**Volume per atom and maximum atomic spin moment of crystals of space group C2/m that contain fluorine**

For 8 crystals of space group C2/m that contain fluorine, the volume per atom and maximum atomic spin moment given below were calculated with PBE+U, using VASP.

| crystal | volume per atom (Å³) | max. spin moment of an atom (μB) |
|---|---|---|
| NaHf2CoF11 | 14.5 | 2.82 |
| Cs2LiFe3F12 | 16.2 | 4.42 |
| Ni3Pb2F10 | 13.2 | 1.84 |
| KNaMnF5 | 15.5 | 3.84 |
| Cs2NaNi3F12 | 15.7 | 1.08 |
| Cs2VCu3F12 | 16.9 | 0.99 |
| LiZr2CoF11 | 14.0 | 2.81 |
| K2Ni2O3F2 | 17.2 | 2.03 |

No clear relation between the maximum atomic spin moment and the volume per atom is apparent in the table.